Table of gap between filled and empty levels and maximum atomic spin moment for point defects in crystals that contain tin

The table lists the gap between filled and empty levels and maximum atomic spin moment of 10 point defects in crystals that contain tin. All values were calculated with PBE in CP2K 2026.2.

```
crystal     crystal structure                                      defect  gap between filled and empty levels (eV)  max. spin moment of an atom (μB)
ZrSnC2                   P3m1  Zr vacancy (site 3 of 4), cell of 47 atoms                                      0.00                               0.0
Si2SnC3                    Cm  Si vacancy (site 1 of 4), cell of 23 atoms                                      0.00                               0.0
LiSn2BiO6                  R3                  Pb-doped, cell of 40 atoms                                      0.24                               0.3
Na6Sn2S7                 C2/c                  Al-doped, cell of 30 atoms                                      0.22                               0.4
Ba3Hf2SnO9             P4/mmm                                     11.1% N                                      0.00                               0.9
SnSeS                    Imma                  Cr-doped, cell of 24 atoms                                      0.00                               0.0
SnSiO4                   Cmmm                   N-doped, cell of 24 atoms                                      0.77                               0.9
Ge5SnN8                  R-3m                                      10% Ga                                      0.00                               0.1
Si2GeSn3N8                 Pm                                     6.25% C                                      0.73                               0.9
Si3GeSn2N8                 Pm                                     12.5% C                                      0.38                               0.9
```

Crystals with a larger maximum atomic spin moment mostly have a larger gap between filled and empty levels as well. The tendency has exceptions. Ba3Hf2SnO9 with 11.1% N has a larger maximum atomic spin moment than Pb-doped LiSn2BiO6, at 0.9 μB against 0.3 μB. Yet its gap between filled and empty levels is smaller, at 0.00 eV against 0.24 eV. Split the table into the 4 crystals that contain silicon and the rest. The mean gap between filled and empty levels is 0.47 eV for the first group and 0.08 eV for the second.